# Table of work function and density of states near the Fermi level for films with (10-10) faces

Listed in this table are 8 films with (10-10) faces, together with their work function and density of states near the Fermi level. All values were calculated with r2SCAN using GPAW 26.7.0. Before these calculations, the structures were relaxed with a different method, PBE.

```
crystal         crystal structure                     film  work function (eV)  DOS within 0.2 eV of the Fermi level (states/eV per atom)
HfTi2C3(10-10)              P-3m1                    8.2 Å                4.10                                                       0.57
Ta2N(10-10)             CdI2 type                   10.8 Å                4.11                                                       0.56
Mo4AsC3(10-10)                  –  10 Å, As at the surface                5.01                                                       0.56
YAuSn(10-10)                    –   8 Å, Sn at the surface                4.57                                                       0.44
AuSn(10-10)             NiAs type                   15.3 Å                4.31                                                       0.41
TaN(10-10)                  P-62m                    6.0 Å                3.56                                                       0.38
HfTa2C3(10-10)              P-3m1                    8.3 Å                4.56                                                       0.30
GaSe(10-10)             NiAs type                   16.3 Å                4.94                                                       0.27
```

At the upper end of the range in work function stands Mo4AsC3(10-10), with 5.01 eV. At the lower end stands TaN(10-10), with 3.56 eV. For the crystals listed, knowledge of the density of states near the Fermi level gives little indication of the work function.